# Exercise on crystals that contain hafnium: band gap, volume per atom and density

For this exercise we calculated the band gap, volume per atom and density of 14 crystals that contain hafnium with r2SCAN+D3(BJ), using the unnamed code, and collected the results in the table.

```
crystal,band gap (eV),volume per atom (Å³),density (g/cm³)
HfRh3 (Cu3Au type),0.0,14.820,13.648
HfNbCN (P2/m),0.0,11.373,10.856
Hf4Ta3VSi8 (Pmm2),0.0,16.166,9.838
SrHfO3 (P4/mbm),4.3,13.603,7.668
KLaHf2O6 (Fm-3m),3.2,13.778,7.604
ZrHf3Se12 (Cm),0.6,23.670,6.903
HfWS4 (P-6m2),0.0,19.870,6.833
HfWS4 (P-3m1),0.0,19.894,6.825
HfSeS (C2/m),0.9,23.957,6.689
HfTi2Se6 (P-31m),0.0,23.000,6.001
HfTaNb2S8 (C2/m),0.0,19.974,5.554
HfSn2Se2S4 (P3m1),1.0,23.786,5.446
Zr3Hf2S10 (C2/m),1.2,22.581,4.663
Zr3HfS8 (P-3m1),1.2,22.640,4.331
```

Crystals with a higher density mostly have a smaller volume per atom, although this is a tendency rather than a strict rule. The tendency does not hold for ZrHf3Se12 and HfTaNb2S8. The density of ZrHf3Se12 is higher, 6.903 g/cm³ against 5.554 g/cm³, but its volume per atom, 23.670 Å³, is larger than that of HfTaNb2S8, 19.974 Å³. Compared with HfTaNb2S8, the crystal ZrHf3Se12 packs its atoms less tightly but is still denser. Its atoms are heavier on average, 98.40 u against 66.81 u. With density equal to mean atomic mass divided by volume per atom, the heavier atoms explain the difference completely. The density is highest for HfRh3, at 13.648 g/cm³, and lowest for Zr3HfS8, at 4.331 g/cm³. Among the crystals that contain sulfur, 7 in number, the density averages 5.763 g/cm³. The other crystals average 8.931 g/cm³.